We calculated the mean nearest-neighbour distance and formation energy of 17 crystals that contain silicon with MACE-MPA-0, using MACE 0.3.16. The values are collected below. Unlike the other columns, the mean atomic mass needs no calculation and follows from the formula.

| crystal | mean nearest-neighbour distance (Å) | formation energy (eV/atom) | mean atomic mass (u) |
|---|---|---|---|
| Ba2Si3 (Imm2) | 2.7545 | -0.304 | 71.8 |
| SiGeO4 (Cc) | 1.6519 | -2.371 | 27.5 |
| CrSi (zinc blende) | 2.3633 | 1.000 | 40.0 |
| TiSiGe (Fdd2) | 2.6035 | -0.464 | 49.5 |
| SiGe2Sn3O12 (P2) | 1.7813 | -1.832 | 40.1 |
| Co3NiSi4 (R3) | 2.3216 | -0.580 | 43.5 |
| WMoSi3Ge (Amm2) | 2.6097 | -0.322 | 72.8 |
| NbCr2Si6 (C222) | 2.4758 | -0.373 | 40.6 |
| Si2Ge5C (P3m1) | 2.2522 | 0.284 | 53.9 |
| LaCoSi (P4/nmm) | 2.5729 | -0.694 | 75.3 |
| SiPb2O4 (I4/mmm) | 2.0427 | -1.808 | 72.4 |
| Co3NiSi8 (Pm-3m) | 2.3272 | -0.474 | 38.3 |
| Si2GeSn3O12 (P1) | 1.7512 | -2.023 | 37.6 |
| ZnSi2GeO7 (C2) | 1.6928 | -2.334 | 27.8 |
| Hf4SiGeSn2O16 (Pmmm) | 1.9570 | -2.803 | 54.5 |
| SiGeSn (P3m1) | 2.5019 | 0.092 | 73.1 |
| VCo2MoSi2 (Pmn2_1) | 2.3333 | -0.561 | 53.5 |

The formation energy and the mean nearest-neighbour distance tend to rise together: where the formation energy is higher, the mean nearest-neighbour distance is usually larger. The tendency does not hold for Si2Ge5C and LaCoSi. With a formation energy of 0.284 eV/atom against -0.694 eV/atom, Si2Ge5C still has a mean nearest-neighbour distance of 2.2522 Å, which is smaller than the 2.5729 Å of LaCoSi. The same happens for CrSi compared with TiSiGe. With 1.000 eV/atom against -0.464 eV/atom, CrSi has the higher formation energy of the two, while its mean nearest-neighbour distance (2.3633 Å) is smaller than that of TiSiGe (2.6035 Å).